Mean nearest-neighbour distance and surface energy of films with (100) faces

Below are 13 films with (100) faces. Their mean nearest-neighbour distance and surface energy were calculated using SevenNet-l3i5 as implemented in SevenNet.

```
crystal          crystal structure    film  mean nearest-neighbour distance (Å)  surface energy (J/m²)
Pb7Se2S5(100)                 C2/m   8.2 Å                                 2.76                   0.27
ZrTiO4(100)                 Pmn2_1   7.8 Å                                 1.87                   0.41
CdPtPb(100)                 P4/nmm   7.1 Å                                 2.79                   0.46
TaNO(100)                     C2/m   6.2 Å                                 1.92                   0.69
SrSc2HfGe2(100)               I4mm   6.3 Å                                 2.84                   0.81
Mg5ZnO6(100)                  C2/m   6.4 Å                                 2.12                   0.86
ZrO2(100)                   Pca2_1   7.9 Å                                 2.03                   1.03
LaFeSi(100)                 P4/nmm  10.1 Å                                 2.45                   1.04
Ca2ZnN2(100)                I4/mmm   5.3 Å                                 2.02                   1.09
AlGaInN3(100)                 P2_1  14.7 Å                                 1.95                   1.41
FeAs2(100)                    Pnnm  10.5 Å                                 2.34                   1.52
HfTiSi2(100)                Pmn2_1   7.4 Å                                 2.52                   1.86
Mg3Zn2O5(100)                 C2/m  17.5 Å                                 2.06                   2.22
```

In this table there is no clear relation between surface energy and mean nearest-neighbour distance. Of these crystals, Mg3Zn2O5(100) has the highest surface energy, at 2.22 J/m², whilst Pb7Se2S5(100) has the lowest surface energy, at 0.27 J/m².